A table of crystals of space group P-6m2: elastic constant C13, formation energy, density of states near the Fermi level and Young's modulus

For each of 15 crystals of space group P-6m2, the table gives the elastic constant C13, formation energy, density of states near the Fermi level and Young's modulus, computed with r2SCAN using the unnamed code.

```
crystal,C13 (GPa),formation energy (eV/atom),DOS within 0.2 eV of the Fermi level (states/eV per atom),Young's modulus (GPa)
Zr3HfN4,124.1,-1.895,0.27,400
Zr2HfTaN4,147.7,-1.711,0.35,422
HfTaNb2N4,155.1,-1.411,0.19,498
TaNb2P3,148.6,-1.074,0.18,308
TiNb2CN2,107.5,-1.065,0.67,404
TaMo3N4,215.9,-0.696,0.32,583
NbMo3N4,216.6,-0.694,0.33,567
VMo3N4,211.5,-0.651,0.47,522
NbMoSiC,192.9,-0.394,0.39,295
TiAl2Cu,74.2,-0.259,0.42,192
Cu3Pd3Sn2,111.5,-0.246,0.38,122
CrMoCN,200.2,-0.228,0.37,613
InCu2Sb,50.4,-0.042,0.29,97
TiCo6Mo,146.2,0.012,0.79,356
W2SiGe,190.8,0.100,0.30,300
```

A higher elastic constant C13 tends to go with a higher Young's modulus in this table. One pair that breaks the pattern is NbMoSiC and TiNb2CN2. Although NbMoSiC has a higher elastic constant C13 (192.9 GPa, compared with 107.5 GPa for TiNb2CN2), its Young's modulus is lower (295 GPa, compared with 404 GPa). If the table is split in two, the 3 crystals that contain copper average 137 GPa in Young's modulus, while the remaining ones average 439 GPa.